This table records the mean nearest-neighbour distance and surface energy calculated for 14 films that contain carbon. UPET was used with PET-OMAD-S throughout.

| crystal | crystal structure | film | mean nearest-neighbour distance (Å) | surface energy (J/m²) |
|---|---|---|---|---|
| Zr3C2(0001) | R-3c | 8.0 Å | 2.245 | 0.7 |
| Si3Ge4C(11-20) | P3m1 | 5.7 Å | 2.207 | 0.9 |
| Hf5CN4(110) | I4/m | 20.4 Å | 2.199 | 2.2 |
| Hf5C2N3(100) | R-3m | 11.2 Å | 2.161 | 3.7 |
| HfC(110) | zinc blende | 7.1 Å | 2.105 | 2.0 |
| TiTaC(110) | Imma | 8.7 Å | 2.098 | 2.3 |
| Ta2Nb2C3(11-20) | R3m | 6.2 Å | 2.080 | 3.4 |
| TiNbC2(11-20) | R-3m | 6.2 Å | 2.050 | 3.6 |
| Ta3CN2(010) | Amm2 | 4.6 Å | 1.999 | 3.1 |
| TiCrC2(11-20) | R-3m | 8.8 Å | 1.975 | 2.9 |
| Ti3CN2(10-10) | P-3m1 | 5.2 Å | 1.928 | 3.5 |
| ZrSiC2(11-20) | P6_3mc | 8.4 Å | 1.917 | 1.3 |
| Si3Ge2C3(110) | Fmm2 | 4.7 Å | 1.882 | 1.3 |
| GeSiC2(11-20) | R3m | 7.9 Å | 1.698 | 2.1 |

The largest mean nearest-neighbour distance in the table, 2.245 Å, was found for Zr3C2(0001). The smallest, 1.698 Å, was found for GeSiC2(11-20). The mean nearest-neighbour distance and the surface energy appeared unrelated across the table. A pair with nearly equal mean nearest-neighbour distance was Si3Ge4C(11-20), at 2.207 Å, and Hf5CN4(110), at 2.199 Å. The surface energy was 0.9 J/m² for the first and 2.2 J/m² for the second.